Runs in SIESTA 5.4.2 with LDA gave the band gap, density and mean nearest-neighbour distance of the 13 crystals that contain lithium listed in the table. The mean atomic mass was added from the formula and did not come from the calculations.

```
crystal     structure  band gap (eV)  mean atomic mass (u)  density (g/cm³)  mean nearest-neighbour distance (Å)
LiFePO4          Pnma            0.0                    23             3.85                               1.6865
Li8WO6            R-3            0.0                    22             4.49                               1.8935
KLi3Nb4O12         R3            2.8                    31             4.70                               1.9605
Li3InO2          Cmce            0.0                    28             3.66                               1.9617
Na2LiRh3O6       C2/m            1.2                    38             6.36                               2.0914
LiZnN          P4/nmm            1.2                    29             4.86                               2.1180
LiCl         wurtzite            5.8                    21             1.82                               2.3291
LiAuS2           Pnnm            0.7                    67             6.18                               2.4362
LiYCu4          F-43m            0.0                    58             6.96                               2.5765
Li3As           Fm-3m            1.2                    24             2.92                               2.6062
Li3ZnPt3Sn       Pmm2            0.0                    99            11.41                               2.6423
Li5In4          P-3m1            0.0                    55             5.06                               2.8205
LiBi             R-3m            0.0                   108             7.76                               3.0124
```

A higher mean atomic mass tended to go with a larger mean nearest-neighbour distance in this table. One case ran the other way: KLi3Nb4O12, with the higher mean atomic mass (31 u against 21 u for LiCl), had a mean nearest-neighbour distance of 1.9605 Å, smaller than the 2.3291 Å of LiCl. The largest mean nearest-neighbour distance in the table was found for LiBi, at 3.0124 Å. The smallest mean nearest-neighbour distance was that of LiFePO4, at 1.6865 Å.